# Calculated band gap and lattice parameter a of crystals of space group P-43m that contain oxygen

Calculations with PBEsol in GPAW gave the band gap and lattice parameter a of 13 crystals of space group P-43m that contain oxygen. The table below shows the results.

| crystal | band gap (eV) | a (Å) |
|---|---|---|
| Cd4SO3 | 0.000 | 5.23 |
| Zn4TeO3 | 0.000 | 4.93 |
| Zn4SeO3 | 0.000 | 4.82 |
| NbCu3O4 | 0.000 | 5.11 |
| Zn4Te3O | 0.000 | 5.68 |
| Y4MgP4O | 0.000 | 5.94 |
| Zn3CdO4 | 0.234 | 4.67 |
| Zn4Se3O | 0.251 | 5.36 |
| Cd4S3O | 0.295 | 5.62 |
| MgCd3O4 | 0.397 | 4.92 |
| Ag4SO | 0.799 | 5.00 |
| Mg3CdO4 | 2.028 | 4.69 |
| Na5Li3O4 | 2.655 | 5.27 |

The lattice parameter a of Y4MgP4O is 5.94 Å. This is the largest value in the table. The lattice parameter a of Zn3CdO4 is the smallest, at 4.67 Å. Knowing the lattice parameter a of a crystal in this table says little about its band gap. Cd4SO3 and Na5Li3O4 have nearly the same lattice parameter a, 5.23 Å and 5.27 Å. Their band gap differs clearly, at 0.000 eV and 2.655 eV.